Point defects in crystals that contain phosphorus: distance to the site's neighbours and change in volume per atom

Each row of the table is one of 13 point defects in crystals that contain phosphorus, and the columns give its distance to the site's neighbours and change in volume per atom. The numbers were calculated in UPET 0.3.1 with PET-OMat-S.

```json
[
  {"crystal": "ZnSnP2", "crystal structure": "I-42d", "defect": "25% Br", "mean distance to neighbours (Å)": 2.922, "change in volume (%)": 4.44},
  {"crystal": "InP", "crystal structure": "wurtzite", "defect": "25% Ge", "mean distance to neighbours (Å)": 2.704, "change in volume (%)": 3.29},
  {"crystal": "Na2Ge3P3", "crystal structure": "C2/m", "defect": "Ba-doped, cell of 32 atoms", "mean distance to neighbours (Å)": 3.497, "change in volume (%)": 2.41},
  {"crystal": "AlGa2In3P6", "crystal structure": "P3m1", "defect": "Pb-doped, cell of 36 atoms", "mean distance to neighbours (Å)": 2.698, "change in volume (%)": 2.15},
  {"crystal": "Al2GaAsP2", "crystal structure": "I-4m2", "defect": "5.56% Pb", "mean distance to neighbours (Å)": 2.652, "change in volume (%)": 1.22},
  {"crystal": "CaP", "crystal structure": "P-62m", "defect": "Sb-doped, cell of 72 atoms", "mean distance to neighbours (Å)": 2.591, "change in volume (%)": 0.98},
  {"crystal": "AlGa2In2P5", "crystal structure": "Cm", "defect": "Sn-doped, cell of 30 atoms", "mean distance to neighbours (Å)": 2.542, "change in volume (%)": 0.11},
  {"crystal": "GaP", "crystal structure": "wurtzite", "defect": "5.56% Zn", "mean distance to neighbours (Å)": 2.374, "change in volume (%)": -0.02},
  {"crystal": "GaIn2AsP2", "crystal structure": "P3m1", "defect": "Cd-doped, cell of 36 atoms", "mean distance to neighbours (Å)": 2.568, "change in volume (%)": -0.13},
  {"crystal": "In2SbP", "crystal structure": "P3m1", "defect": "Cd-doped, cell of 36 atoms", "mean distance to neighbours (Å)": 2.732, "change in volume (%)": -0.46},
  {"crystal": "AlGa3P4", "crystal structure": "P3m1", "defect": "16.7% Si", "mean distance to neighbours (Å)": 2.312, "change in volume (%)": -0.97},
  {"crystal": "SnP", "crystal structure": "rock salt", "defect": "Al-doped, cell of 32 atoms", "mean distance to neighbours (Å)": 2.640, "change in volume (%)": -1.61},
  {"crystal": "AlInAsP", "crystal structure": "R3m", "defect": "Zn-doped, cell of 28 atoms", "mean distance to neighbours (Å)": 2.426, "change in volume (%)": -1.89}
]
```

- As a rule, the distance to the site's neighbours is larger where the change in volume per atom is larger. This is a tendency, not a strict law.
- Compare Sb-doped CaP with Cd-doped In2SbP. Although Sb-doped CaP has the larger change in volume per atom (0.98 %, against -0.46 %), its distance to the site's neighbours of 2.591 Å is smaller than the 2.732 Å of Cd-doped In2SbP.
- The distance to the site's neighbours ranges from 2.312 Å for AlGa3P4 with 16.7% Si to 3.497 Å for Ba-doped Na2Ge3P3.